This table reports calculated mean nearest-neighbour distance, band gap and density for 12 crystals that contain oxygen. All values come from r2SCAN calculations performed in VASP 6.6.1. Calculations of this kind do not establish whether all of these crystals can be made, and some of them exist only on paper.

| crystal | structure | mean nearest-neighbour distance (Å) | band gap (eV) | density (g/cm³) |
|---|---|---|---|---|
| LaLu2AlO6 | R3 | 2.0488 | 4.472 | 7.731 |
| LaO2 | I4/mmm | 2.1428 | 0.000 | 6.954 |
| LaYSc2O6 | P-3m1 | 2.1184 | 3.703 | 4.793 |
| YNbO4 | P-4m2 | 2.0932 | 2.079 | 5.934 |
| LuScTa2O8 | C2 | 1.9525 | 4.292 | 8.547 |
| FePO4 | Cmcm | 1.5956 | 0.526 | 3.883 |
| ZnCdO2 | P4/mmm | 2.2653 | 0.000 | 7.450 |
| KScRu2O6 | P4/mmm | 2.0686 | 0.000 | 5.513 |
| Ag3SbO4 | R3c | 2.0515 | 0.000 | 6.861 |
| LuScO3 | R-3 | 2.1091 | 4.936 | 6.946 |
| K3IO | Pm-3m | 2.8700 | 1.581 | 2.901 |
| La2YAlO6 | P2_1 | 2.0179 | 4.631 | 5.439 |

For the crystals listed, density and mean nearest-neighbour distance appear to be unrelated, at least in any clear way. The 3 crystals that contain lutetium have a mean density of 7.741 g/cm³, compared with 5.525 g/cm³ for the remaining ones.